Crystals that contain indium compared by transverse speed of sound, shear modulus and Poisson's ratio

The table lists the transverse speed of sound, shear modulus and Poisson's ratio of 13 crystals that contain indium, all calculated with r2SCAN+D3(BJ)-ATM in the unnamed plane-wave code.

| crystal | transverse speed of sound (km/s) | shear modulus (GPa) | Poisson's ratio |
|---|---|---|---|
| AlIn2N3 (Cm) | 3.5 | 73.9 | 0.30 |
| InP (zinc blende) | 2.7 | 34.4 | 0.29 |
| In4SbN3 (P-43m) | 2.1 | 28.4 | 0.37 |
| InSb (zinc blende) | 2.0 | 22.8 | 0.29 |
| In2SbP (P-4m2) | 2.2 | 26.9 | 0.29 |
| In4SbAsP2 (Pmm2) | 2.4 | 29.3 | 0.29 |
| In3AsP2 (Imm2) | 2.5 | 32.6 | 0.29 |
| InBPN (P3m1) | 3.9 | 80.1 | 0.26 |
| InSe (rock salt) | 1.5 | 15.5 | 0.38 |
| GaIn3As3P (Amm2) | 2.5 | 33.8 | 0.28 |
| GaIn3SbAs3 (Amm2) | 2.3 | 28.3 | 0.28 |
| In2SeS (Pmn2_1) | 1.9 | 19.8 | 0.23 |
| InAs (zinc blende) | 2.3 | 29.0 | 0.29 |

InBPN reaches the highest transverse speed of sound in the table (3.9 km/s), while InSe has the lowest (1.5 km/s). The shear modulus and the transverse speed of sound tend to move together. Where the shear modulus is higher, the transverse speed of sound is mostly higher too. In4SbN3 and In2SbP go against this tendency. In4SbN3 has the higher shear modulus (28.4 GPa against 26.9 GPa), yet its transverse speed of sound, 2.1 km/s, is lower than that of In2SbP, 2.2 km/s.